For 6 hydrogen-doped crystals we calculated the distance to the site's neighbours and change in volume per atom with PBE in the unnamed plane-wave code, and the table collects the results.

| crystal | crystal structure | defect | mean distance to neighbours (Å) | change in volume (%) |
|---|---|---|---|---|
| CuO | P4_2/mmc | H-doped, cell of 32 atoms | 1.823 | -1.29 |
| OsO3 | ReO3 type | H-doped, cell of 32 atoms | 1.906 | -0.21 |
| TiO2 | C222_1 | H-doped, cell of 36 atoms | 1.824 | 0.00 |
| In2CO | P3m1 | H-doped, cell of 36 atoms | 2.399 | 0.40 |
| Mg3ZnO4 | R-3m | H-doped, cell of 72 atoms | 2.245 | 1.27 |
| CoSO4 | Cmcm | H-doped, cell of 36 atoms | 1.361 | 6.54 |

If you look for a relation between the change in volume per atom and the distance to the site's neighbours here, you won't find a clear one. If you scan the change in volume per atom column, the top value belongs to H-doped CoSO4 with 6.54 % and the bottom value to H-doped CuO with -1.29 %.